Point defects in crystals that contain antimony: computed distance to the site's neighbours and change in volume per atom

This entry collects distance to the site's neighbours and change in volume per atom of 8 point defects in crystals that contain antimony, each obtained with PBE in SIESTA 5.4.2.

```
crystal,crystal structure,defect,mean distance to neighbours (Å),change in volume (%)
Ga3InSb2As2,R3m,12.5% N,2.2289,-3.14
GaIn2Sb3,P3m1,25% Si,2.7072,-3.04
GaAlSb2,P-4m2,25% Cd,2.7809,1.73
KAg2SbS4,I-42m,"Mn-doped, cell of 32 atoms",2.3899,-0.45
GaSb,zinc blende,12.5% Se,2.6986,0.01
SrCu2Sb2,P4/nmm,12.5% Au,2.8856,2.09
GaInSb2,P-4m2,25% Cd,2.8166,1.76
InSb,Cmc2_1,"25% Ti, +3.6% biaxial strain in the (11-20) plane",2.8130,-2.44
```

The change in volume per atom ranges from -3.14 % for Ga3InSb2As2 with 12.5% N to 2.09 % for SrCu2Sb2 with 12.5% Au. Where the distance to the site's neighbours is larger, the change in volume per atom is mostly larger too. Compare GaIn2Sb3 with 25% Si with Mn-doped KAg2SbS4: the distance to the site's neighbours is 2.7072 Å against 2.3899 Å, while the change in volume per atom is -3.04 % against -0.45 %, so the change in volume per atom of GaIn2Sb3 with 25% Si is smaller despite its larger distance to the site's neighbours. The mean change in volume per atom is -1.72 % for the 4 crystals that contain indium and 0.84 % for all others. GaInSb2 with 25% Cd and InSb with 25% Ti nearly match in distance to the site's neighbours, at 2.8166 Å and 2.8130 Å, while their changes in volume per atom of 1.76 % and -2.44 % are well apart.